Computed density, effective hole mass and formation energy across crystals that contain aluminium

For each of 9 crystals that contain aluminium, the table gives the density, effective hole mass and formation energy as calculated with HSE06 in the unnamed code.

\begin{tabular}{lrrr}
\hline
crystal & density (g/cm³) & hole mass (mₑ) & formation energy (eV/atom) \\
\hline
AlGaAg2O4 (P-3m1) & 6.776 & 0.98 & -1.6454 \\
La3LuAl4O12 (Im-3m) & 7.038 & 0.81 & -3.3825 \\
Al2AgAuS4 (P3m1) & 5.537 & 0.75 & -0.7467 \\
AlCu2BSe4 (I-4) & 5.142 & 0.49 & -0.5128 \\
Al2B4Sb2As3P (Cm) & 4.652 & 0.27 & -0.0111 \\
Al5Sb3P2 (R3m) & 3.648 & 0.25 & -0.3814 \\
AlGaCuAgTe4 (I-4) & 5.541 & 0.24 & -0.4354 \\
AlIn5As3P3 (P3m1) & 4.870 & 0.17 & -0.3793 \\
AlGaIn2Sb4 (R3m) & 5.269 & 0.08 & -0.2290 \\
\hline
\end{tabular}

Where the density is higher, the formation energy is mostly lower. AlGaIn2Sb4 and Al5Sb3P2 run against this: AlGaIn2Sb4 has the higher density (5.269 g/cm³ against 3.648 g/cm³), yet its formation energy is higher, -0.2290 eV/atom against -0.3814 eV/atom. Of all the entries, La3LuAl4O12 has the highest density, at 7.038 g/cm³. The lowest density, 3.648 g/cm³, is found for Al5Sb3P2. The 3 crystals that contain phosphorus have a mean density of 4.390 g/cm³, against 5.884 g/cm³ for the others.